## Crystals of space group P3m1 that contain tin, lattice parameter a and density from calculation

The table lists the calculated lattice parameter a and density of 16 crystals of space group P3m1 that contain tin, obtained with LDA in GPAW 26.7.0. Unlike the other quantities, the mean atomic mass is taken from the formula rather than calculated.

```
crystal     a (Å)  density (g/cm³)  mean atomic mass (u)
MgSnPbS3     3.92            5.694                  74.4
SiGe5Sn2     4.11            5.299                  78.6
SnPb3        4.72            8.148                 185.1
Si3Ge4Sn     3.97            4.559                  61.7
Si3SnC4      3.18            4.552                  31.4
TiSn4SeS9    3.59            4.673                  59.3
Si2Ge3Sn     4.02            4.717                  65.5
Si3Ge2SnC2   3.57            4.689                  46.5
SnPbSeC      3.63            7.278                 104.2
Sn2PbSe2S    4.15            6.951                 105.8
SiGe3Sn2     4.16            5.266                  80.6
SiGe6Sn      4.02            5.210                  72.8
BeSnS2       3.50            3.829                  48.0
Ge11Sn       4.03            5.469                  76.5
PtSnSe2S2    3.68            7.254                  89.3
Sn3TeSeS     4.21            6.318                  99.1
```

Lattice parameter a and mean atomic mass tend to rise together, a larger lattice parameter a mostly going with a higher mean atomic mass. Ge11Sn departs from this: its lattice parameter a is larger than that of SnPbSeC (4.03 Å against 3.63 Å), yet its mean atomic mass is lower (76.5 u against 104.2 u). The largest lattice parameter a, 4.72 Å, belongs to SnPb3, the smallest, 3.18 Å, to Si3SnC4. The lattice parameter a averages 3.46 Å among the 3 crystals that contain carbon and 4.01 Å among the rest.

Some of these crystals exist only on paper, and calculations of this kind cannot show whether all of them can be made.